**Table of minimum direct gap and effective electron mass for crystals of three elements**

For 8 crystals of three elements the minimum direct gap and effective electron mass were computed with revTPSS, using VASP, and the results are listed below. Before these calculations, the structures had been relaxed with a different method, PBE.

| crystal | minimum direct gap (eV) | electron mass (mₑ) |
|---|---|---|
| ZnCdTe2 (R3m) | 0.830 | 0.079 |
| LiInS2 (R3m) | 0.876 | 0.195 |
| Ga2CdSe4 (I-4) | 1.497 | 0.146 |
| Ga3AlN4 (Pm) | 2.092 | 0.181 |
| Mg3Al2N4 (C2/c) | 2.670 | 0.252 |
| YAlO3 (cubic perovskite) | 3.490 | 0.447 |
| LaAlO3 (cubic perovskite) | 3.554 | 0.497 |
| BaSrF4 (R-3m) | 6.925 | 0.499 |

Looking at the minimum direct gap, the range runs from 0.830 eV for ZnCdTe2 up to 6.925 eV for BaSrF4. If you compare effective electron masses and minimum direct gaps, the crystals with the larger effective electron masses mostly also have the larger minimum direct gaps.

LiInS2 and Ga2CdSe4 are a case where the trend breaks. Although LiInS2 has the larger effective electron mass, at 0.195 mₑ versus 0.146 mₑ, its minimum direct gap is smaller, at 0.876 eV versus 1.497 eV. The effective electron mass is almost identical for LaAlO3 (0.497 mₑ) and BaSrF4 (0.499 mₑ), while the minimum direct gap is quite different: 3.554 eV against 6.925 eV.